This table holds calculated values of the ionisation energy, minimum direct gap and electron affinity for 6 films that contain zinc. All calculations used PBE+D4 and were run in CP2K. The geometries used here come from an earlier relaxation with PBE.

| crystal | crystal structure | film | ionisation energy (eV) | minimum direct gap (eV) | electron affinity (eV) |
|---|---|---|---|---|---|
| ZnO(110) | zinc blende | 11.5 Å | 6.009 | 1.09 | 4.917 |
| ZnCdHg2S4(010) | Cm | 4.1 Å | 5.882 | 1.73 | 4.151 |
| ZnCdO2(11-20) | P3m1 | 6.9 Å | 5.838 | 0.95 | 4.893 |
| Zn5Se3S2(100) | I-4m2 | 8.0 Å | 5.692 | 2.04 | 3.656 |
| ZnHgO2(110) | Cmmm | 6.1 Å | 5.531 | 0.19 | 5.346 |
| ZnHgTeSe(11-20) | R3m | 6.6 Å | 5.185 | 1.16 | 4.028 |

In most cases, the crystal with the larger electron affinity has the smaller minimum direct gap. Against the tendency, the minimum direct gap of ZnO(110) is larger than that of ZnCdO2(11-20) (1.09 eV against 0.95 eV), even though ZnO(110) has the larger electron affinity (4.917 eV against 4.893 eV). Zn5Se3S2(100) has the largest minimum direct gap in the table, 2.04 eV, and ZnHgO2(110) the smallest, 0.19 eV. Averaged over the 3 crystals that contain oxygen, the minimum direct gap is 0.74 eV. For the rest it is 1.64 eV.